## Density, volume per atom and band gap across a set of crystals that contain caesium

The following table summarises calculated density, volume per atom and band gap for 14 crystals that contain caesium, obtained with PBEsol in VASP. The mean atomic mass given in the table is not a calculated result but follows directly from the chemical formula.

```
crystal,structure,density (g/cm³),mean atomic mass (u),volume per atom (Å³),band gap (eV)
Cs2CdHgBr6,P-3m1,5.154,106,34.1,1.83
CsCaI2Br,Pmmm,4.116,101,40.9,3.55
Cs2CuAuO2,C2/m,5.633,93,27.4,1.17
Cs2ScAsSe,P-6m2,3.966,93,38.9,0.00
Cs2WBr3Cl3,R3m,4.731,88,31.0,0.00
Cs2AuO4,I4/mmm,6.950,75,18.0,0.00
Cs2ScTlCl6,Fm-3m,3.700,73,32.7,3.28
CsRbO2,Pmmn,4.423,63,23.5,1.80
CsTiCl3,cubic perovskite,3.805,57,25.1,0.00
CsNbO3,Amm2,5.346,55,17.0,3.61
CsTi2PC,P4mm,3.793,54,23.8,0.00
CsTe2O6,Fd-3m,5.625,54,15.9,0.00
CsRbZrF6,P3m1,4.266,47,18.3,6.98
CsNaBeF4,P6_3,3.220,34,17.7,6.37
```

Among all entries, the largest volume per atom is found for CsCaI2Br and the smallest volume per atom for CsTe2O6, with values of 40.9 Å³ and 15.9 Å³ respectively. On the whole, the volume per atom follows the mean atomic mass, with crystals of higher mean atomic mass mostly showing a larger volume per atom. The trend does not hold for every pair. For Cs2AuO4 the mean atomic mass is 75 u, higher than the 57 u of CsTiCl3, but the volume per atom of Cs2AuO4 is 18.0 Å³, which is smaller than the 25.1 Å³ found for CsTiCl3. Separating the table into the 3 crystals that contain bromine and the rest gives mean values of the volume per atom of 35.3 Å³ and 23.5 Å³ respectively.